**Density and volume per atom of crystals that contain yttrium**

Values for density and volume per atom of 11 crystals that contain yttrium come from PBE calculations run in VASP. The mean atomic mass is not a computed result, it follows from the formula.

| crystal | structure | mean atomic mass (u) | density (g/cm³) | volume per atom (Å³) |
|---|---|---|---|---|
| Sr3Y | Cu3Au type | 87.94 | 3.06 | 47.7 |
| Tb3YPb | P6mm | 154.58 | 5.99 | 42.8 |
| KY3 | P6_3/mmc | 76.45 | 3.28 | 38.7 |
| Y3W | Pm-3n | 112.64 | 7.16 | 26.1 |
| Y2TlRe | R-3m | 142.10 | 9.39 | 25.1 |
| YReSe4 | P4/mmm | 98.50 | 7.15 | 22.9 |
| Y2F3 | P4/nmm | 46.96 | 3.70 | 21.1 |
| Y2PbF2 | P4/mmm | 84.60 | 6.94 | 20.2 |
| YGaF | P-6m2 | 59.21 | 5.08 | 19.3 |
| Y3AlN4 | P-43m | 43.72 | 4.49 | 16.2 |
| YPdF5 | I-4m2 | 41.47 | 5.54 | 12.4 |

At 47.7 Å³, the volume per atom of Sr3Y is the largest here. The volume per atom of YPdF5, 12.4 Å³, is the smallest. A larger volume per atom usually goes with a higher mean atomic mass.

Sr3Y breaks the pattern relative to Y2TlRe, with a larger volume per atom (47.7 Å³ vs 25.1 Å³) but a lower mean atomic mass (87.94 u vs 142.10 u). KY3 and YReSe4 also break the trend: KY3 has the larger volume per atom (38.7 Å³ against 22.9 Å³), yet its mean atomic mass is lower (76.45 u against 98.50 u). The 4 crystals that contain fluorine have a mean volume per atom of 18.2 Å³, the others 31.4 Å³.